Calculated maximum atomic spin moment, formation energy, volume per atom and degree of spin polarisation near the Fermi level of crystals that contain copper

The table lists the maximum atomic spin moment, formation energy, volume per atom and degree of spin polarisation near the Fermi level of 11 crystals that contain copper, which we calculate with PBE in VASP.

<table>
<tr><th>crystal</th><th>structure</th><th>max. spin moment of an atom (μB)</th><th>formation energy (eV/atom)</th><th>volume per atom (Å³)</th><th>degree of spin polarisation (%)</th></tr>
<tr><td>Zn2CdCuO4</td><td>Pm</td><td>0.6</td><td>−1.022</td><td>13.25</td><td>93.7</td></tr>
<tr><td>CdCuC2O6</td><td>R-3</td><td>0.6</td><td>−1.178</td><td>10.82</td><td>99.9</td></tr>
<tr><td>La2CuSnO6</td><td>R-3</td><td>0.6</td><td>−2.287</td><td>13.32</td><td>99.1</td></tr>
<tr><td>MnInCu2</td><td>Heusler</td><td>3.7</td><td>0.067</td><td>14.95</td><td>13.5</td></tr>
<tr><td>Li4MnCuO4</td><td>P2/m</td><td>3.1</td><td>−1.523</td><td>9.84</td><td>99.6</td></tr>
<tr><td>CoCu4Ag</td><td>Cm</td><td>1.5</td><td>0.195</td><td>12.86</td><td>61.7</td></tr>
<tr><td>V6CoCu</td><td>P-6m2</td><td>0.6</td><td>0.145</td><td>13.02</td><td>3.2</td></tr>
<tr><td>MnCoCu3Pd3</td><td>Pmm2</td><td>3.9</td><td>−0.040</td><td>13.57</td><td>63.5</td></tr>
<tr><td>Co3Ni4Cu3</td><td>P4mm</td><td>1.7</td><td>0.033</td><td>11.18</td><td>55.7</td></tr>
<tr><td>Co2CuPd</td><td>P4mm</td><td>1.8</td><td>0.049</td><td>12.39</td><td>61.0</td></tr>
<tr><td>InCoCu</td><td>P6_3/mmc</td><td>1.3</td><td>0.191</td><td>14.72</td><td>39.0</td></tr>
</table>

- In most cases, the crystal with the higher formation energy has the lower degree of spin polarisation near the Fermi level.
- CoCu4Ag departs from this trend: its formation energy is higher than that of MnInCu2 (0.195 eV/atom against 0.067 eV/atom), yet its degree of spin polarisation near the Fermi level is higher (61.7 % against 13.5 %).
- The comparison of CdCuC2O6 with La2CuSnO6 yields another exception. Here CdCuC2O6 shows the higher formation energy, −1.178 eV/atom against −2.287 eV/atom, and nonetheless its degree of spin polarisation near the Fermi level is higher, 99.9 % against 99.1 %.
- The highest degree of spin polarisation near the Fermi level belongs to CdCuC2O6, with 99.9 %. At the other end, the degree of spin polarisation near the Fermi level of V6CoCu is lowest, with 3.2 %.